## Calculated volume per atom and band gap for crystals that contain gallium

The volume per atom and band gap of 11 crystals that contain gallium follow. They were calculated with VASP, using LDA.

| crystal | structure | volume per atom (Å³) | band gap (eV) |
|---|---|---|---|
| GaSe | P6_3/mmc | 23.55 | 0.86 |
| Al3GaSb4 | P-43m | 28.44 | 0.44 |
| GaGeTe | R-3m | 26.51 | 0.02 |
| GaAlN2 | P-4m2 | 10.68 | 3.06 |
| GaP | rock salt | 16.10 | 0.00 |
| Ga3AlAs4 | P-43m | 22.17 | 0.85 |
| Nb4GaSe8 | F-43m | 20.92 | 0.00 |
| GaSb3 | Fm-3m | 23.79 | 0.00 |
| ScGa3 | Cu3Au type | 16.02 | 0.00 |
| GaSb | Immm | 22.19 | 0.00 |
| CaGa2 | P6/mmm | 21.55 | 0.00 |

The largest volume per atom belongs to Al3GaSb4, at 28.44 Å³. The smallest volume per atom belongs to GaAlN2, at 10.68 Å³. There is no clear link between the band gap and the volume per atom in these data. For the 3 crystals that contain antimony, the volume per atom averages 24.81 Å³. The remaining crystals average 19.69 Å³. Volumes from LDA tend to be slightly too small. So the densities are slightly too high.